### Maximum gap near the Fermi level, maximum atomic spin moment and maximum shift of a host atom computed for a set of point defects in crystals that contain gallium

The maximum gap near the Fermi level, maximum atomic spin moment and maximum shift of a host atom of 10 point defects in crystals that contain gallium were computed at the r2SCAN level with VASP. The table below collects the results.

| crystal | crystal structure | defect | max. gap near the Fermi level (eV) | max. spin moment of an atom (μB) | max. shift of a host atom (Å) |
|---|---|---|---|---|---|
| Al2GaInN4 | P-42m | N interstitial, cell of 33 atoms | 1.330 | 0.377 | 0.68 |
| AlGaAsP | R3m | As vacancy, cell of 27 atoms | 1.032 | 0.225 | 0.31 |
| GaAlAs2 | Cm | Ga vacancy (site 2 of 3), cell of 35 atoms | 1.068 | 0.194 | 0.14 |
| AlGaIn2O6 | P-6m2 | In vacancy, cell of 29 atoms | 2.330 | 0.351 | 0.25 |
| Ga2O3 | Ia-3 | Ga vacancy (site 1 of 2), cell of 39 atoms | 2.308 | 0.602 | 0.20 |
| LiGaSiO4 | C2/m | Li vacancy, cell of 27 atoms | 4.221 | 0.163 | 0.08 |
| ZnGa2O4 | spinel | Ga vacancy, cell of 27 atoms | 2.257 | 0.401 | 0.20 |
| Al5GaP6 | Cm | Al vacancy (site 2 of 5), cell of 35 atoms | 0.998 | 0.292 | 0.03 |
| MgScGaO4 | Imma | Mg vacancy, cell of 27 atoms | 2.836 | 0.431 | 0.20 |
| GaAlP2 | Cm | P vacancy (site 3 of 6), cell of 35 atoms | 0.688 | 0.170 | 0.22 |

The calculated maximum shift of a host atom was largest for the N interstitial in Al2GaInN4 (0.68 Å) and smallest for the Al vacancy in Al5GaP6 (0.03 Å). No clear relation between maximum shift of a host atom and maximum atomic spin moment was seen in this table.